For 9 crystals that contain oxygen, the density of states near the Fermi level, density and maximum atomic spin moment were obtained from RPBE calculations in SIESTA and are collected in the following table. The mean atomic mass was obtained from the formula and not from the calculations.

| crystal | structure | mean atomic mass (u) | DOS within 0.2 eV of the Fermi level (states/eV per atom) | density (g/cm³) | max. spin moment of an atom (μB) |
|---|---|---|---|---|---|
| VO2 | P4_2/mnm | 28 | 0.533 | 4.506 | 1.067 |
| TiVO4 | Cmmm | 27 | 0.525 | 4.253 | 0.979 |
| NiAg2O2 | R-3m | 61 | 0.494 | 7.874 | 0.601 |
| CaRuO3 | cubic perovskite | 38 | 0.400 | 5.060 | 1.351 |
| VCrO4 | Cmmm | 28 | 0.366 | 4.626 | 2.299 |
| ZrRuPb2O6 | P4mm | 70 | 0.282 | 8.310 | 1.315 |
| La2FeBiO6 | P-6m2 | 64 | 0.259 | 6.221 | 3.870 |
| NbCrO4 | Cmmm | 35 | 0.141 | 5.151 | 2.739 |
| TaCrO4 | Cmmm | 49 | 0.062 | 7.306 | 2.787 |

The largest maximum atomic spin moment in the table is found for La2FeBiO6 (3.870 μB), and the smallest for NiAg2O2 (0.601 μB). In most cases, the density of states near the Fermi level is lower where the maximum atomic spin moment is larger. An exception is found for VO2 and NiAg2O2. The maximum atomic spin moment of VO2 is larger (1.067 μB against 0.601 μB), yet its density of states near the Fermi level is higher (0.533 states/eV per atom against 0.494 states/eV per atom).

Measured volumes are, as a rule, slightly smaller than those calculated with RPBE. The calculated densities are accordingly somewhat too low.